The table below lists the surface energy and work function of 11 films with (110) faces, all calculated with PBE in GPAW 26.7.0.

| crystal | crystal structure | film | surface energy (J/m²) | work function (eV) |
|---|---|---|---|---|
| Ir(110) | fcc | 5.5 Å | 2.994 | 5.038 |
| Ta2W(110) | P4/mmm | 9.2 Å | 2.641 | 4.718 |
| Ta(110) | bcc | 9.3 Å | 2.342 | 4.761 |
| ScHfRu2(110) | P4/mmm | 6.8 Å | 2.215 | 4.348 |
| HfTaC2(110) | P4/mmm | 9.1 Å | 1.517 | 3.418 |
| ZnPt(110) | P4/mmm | 6.1 Å | 1.503 | 4.674 |
| MgPd(110) | CsCl type | 11.3 Å | 1.078 | 4.093 |
| NbO2(110) | I4_1/a | 10.3 Å | 0.813 | 3.822 |
| SnTe(110) | rock salt | 6.8 Å | 0.398 | 4.413 |
| PbBi(110) | P4/mmm | 15.0 Å | 0.392 | 3.755 |
| TaTe4(110) | P4/mcc | 18.8 Å | 0.181 | 3.958 |

Crystals with a higher surface energy tend to have a larger work function as well, although the trend is not strict. One exception is worth pointing out: HfTaC2(110) has a higher surface energy than SnTe(110) (1.517 J/m² against 0.398 J/m²), but its work function is smaller, 3.418 eV compared with 4.413 eV. A similar surface energy does not guarantee a similar work function. HfTaC2(110) has 1.517 J/m² and ZnPt(110) has 1.503 J/m², yet their work function values are 3.418 eV and 4.674 eV.